# Table of minimum direct gaps for crystals of space group P4/mbm that contain oxygen

This entry collects minimum direct gaps for 8 crystals of space group P4/mbm that contain oxygen. The values come from PBE calculations carried out in CP2K. The mean atomic mass given for each crystal follows from its formula alone.

| crystal | minimum direct gap (eV) | mean atomic mass (u) |
|---|---|---|
| SrHfO3 | 4.059 | 62.8 |
| LiTaO3 | 2.921 | 47.2 |
| NaTaO3 | 2.600 | 50.4 |
| Sr2ZrSnO6 | 2.584 | 48.1 |
| Sr2HfSnO6 | 2.578 | 56.8 |
| Sr2TiSnO6 | 1.936 | 43.8 |
| SrTiO3 | 1.896 | 36.7 |
| NaNbO3 | 1.820 | 32.8 |

As a rule, though not always, a larger minimum direct gap comes with a higher mean atomic mass. Compare LiTaO3 and Sr2HfSnO6: the minimum direct gap is larger for LiTaO3 (2.921 eV as opposed to 2.578 eV), yet the mean atomic mass of LiTaO3 is lower, at 47.2 u against 56.8 u.

It should be borne in mind that such calculations do not establish whether all of these crystals can be made. Some are only on paper.